This table collects calculated values of volume per atom, density and minimum direct gap for 12 crystals that contain indium. The calculations used PW91 as implemented in Quantum ESPRESSO 7.5. The mean atomic mass in the table comes from the chemical formula, not from the calculations.

```
crystal            volume per atom (Å³)  density (g/cm³)  mean atomic mass (u)  minimum direct gap (eV)
GaInP2 (P3m1)                      23.6            4.338                    62                    0.451
YSc2InN4 (Pmm2)                    12.7            5.721                    44                    0.776
InAlN2 (R-3m)                      10.7            6.593                    42                    2.109
InP (zinc blende)                  26.5            4.575                    73                    0.392
GaInN2 (P3m1)                      13.8            6.389                    53                    0.227
In2O3 (R-3c)                       13.1            7.033                    56                    1.089
GaInN2 (R-3m)                      11.3            7.788                    53                    0.486
InP (wurtzite)                     26.5            4.575                    73                    0.448
Na2LiInP2 (P-4m2)                  21.0            3.022                    38                    0.406
InBN2 (R-3m)                        9.1            7.019                    38                    0.628
Sc2GaInN4 (Pmm2)                   11.5            5.983                    41                    1.722
InAlN2 (P3m1)                      13.2            5.339                    42                    0.884
```

As a rule, a larger volume per atom goes with a smaller minimum direct gap, though the rule need not hold for every pair. One exception is In2O3. Its volume per atom of 13.1 Å³ exceeds the 11.3 Å³ of GaInN2 (R-3m), but its minimum direct gap (1.089 eV) is larger than that of GaInN2 (R-3m) (0.486 eV).

With a volume per atom of 11.3 Å³, GaInN2 (R-3m) is close to Sc2GaInN4 at 11.5 Å³. Its minimum direct gap of 0.486 eV, however, lies well apart from the 1.722 eV of Sc2GaInN4. The minimum direct gap is largest for InAlN2 (R-3m) (2.109 eV). It is smallest for GaInN2 (P3m1) (0.227 eV).

With PW91, volumes tend to come out slightly too large. Densities accordingly come out slightly too low.